# Formation energy, band gap, bulk modulus and lattice parameter a of crystals of space group I-4m2 that contain arsenic

The table lists the formation energy, band gap, bulk modulus and lattice parameter a of 10 crystals of space group I-4m2 that contain arsenic, as calculated with LDA in VASP 6.6.1.

```
crystal     formation energy (eV/atom)  band gap (eV)  bulk modulus (GPa)  a (Å)
Ga3AsP2                        -0.3766           1.28                  85   3.87
Al3AsP2                        -0.5539           1.34                  85   3.90
Al3As2P                        -0.5063           1.31                  80   3.95
Al2InAs3                       -0.3674           1.04                  70   4.08
In3AsP2                        -0.2092           0.24                  67   4.17
GaIn2As3                       -0.2244           0.00                  64   4.16
Al3Sb2As                       -0.2200           0.88                  61   4.22
In5SbAs2P2                     -0.1597           0.00                  60   4.27
Ga3Sb2As                       -0.1580           0.00                  60   4.19
In3Sb2As                       -0.1061           0.00                  50   4.48
```

Replacing one element by the next in its group gives the series Al3Sb2As 61 GPa, Ga3Sb2As 60 GPa, In3Sb2As 50 GPa. The bulk modulus decreases throughout. A tendency is seen for the bulk modulus to be lower in crystals whose lattice parameter a is larger. An exception is In3AsP2: its lattice parameter a is larger than that of GaIn2As3 (4.17 Å against 4.16 Å), yet its bulk modulus is higher (67 GPa against 64 GPa).